**Density of states near the Fermi level and work function for a set of films that contain tungsten**

We calculated the density of states near the Fermi level and work function of 7 films that contain tungsten. The method was rev-vdW-DF2, and the program was VASP. We did not relax the structures again. They had been relaxed with r2SCAN before.

```json
[
  {"crystal": "W3Mo2(001)", "crystal structure": "C2/m", "film": "5.0 Å", "DOS within 0.2 eV of the Fermi level (states/eV per atom)": 1.038, "work function (eV)": 4.074},
  {"crystal": "Ta3WMo2(101)", "crystal structure": "P4/mmm", "film": "9.1 Å", "DOS within 0.2 eV of the Fermi level (states/eV per atom)": 0.865, "work function (eV)": 4.101},
  {"crystal": "TiWSi2(100)", "crystal structure": "Pmn2_1", "film": "7.9 Å", "DOS within 0.2 eV of the Fermi level (states/eV per atom)": 0.760, "work function (eV)": 4.566},
  {"crystal": "TaW2Mo2(100)", "crystal structure": "C2/m", "film": "19.4 Å", "DOS within 0.2 eV of the Fermi level (states/eV per atom)": 0.626, "work function (eV)": 4.612},
  {"crystal": "Rh2WO6(001)", "crystal structure": "P4_2/mnm", "film": "18.0 Å", "DOS within 0.2 eV of the Fermi level (states/eV per atom)": 0.440, "work function (eV)": 4.659},
  {"crystal": "IrWO4(010)", "crystal structure": "Cmmm", "film": "13.4 Å", "DOS within 0.2 eV of the Fermi level (states/eV per atom)": 0.338, "work function (eV)": 5.047},
  {"crystal": "RuWO4(100)", "crystal structure": "Cmmm", "film": "13.5 Å", "DOS within 0.2 eV of the Fermi level (states/eV per atom)": 0.604, "work function (eV)": 5.929}
]
```

As a rule, the work function is smaller where the density of states near the Fermi level is higher. The rule does not always hold. Rh2WO6(001) and RuWO4(100) are a counterexample. With 0.604 states/eV per atom against 0.440 states/eV per atom, RuWO4(100) has the higher density of states near the Fermi level. But its work function is larger: 5.929 eV, against 4.659 eV for Rh2WO6(001).

The density of states near the Fermi level averages 0.461 states/eV per atom over the 3 crystals that contain oxygen. Over the other crystals it averages 0.822 states/eV per atom. W3Mo2(001) has the highest density of states near the Fermi level in the table, 1.038 states/eV per atom. IrWO4(010) has the lowest, 0.338 states/eV per atom.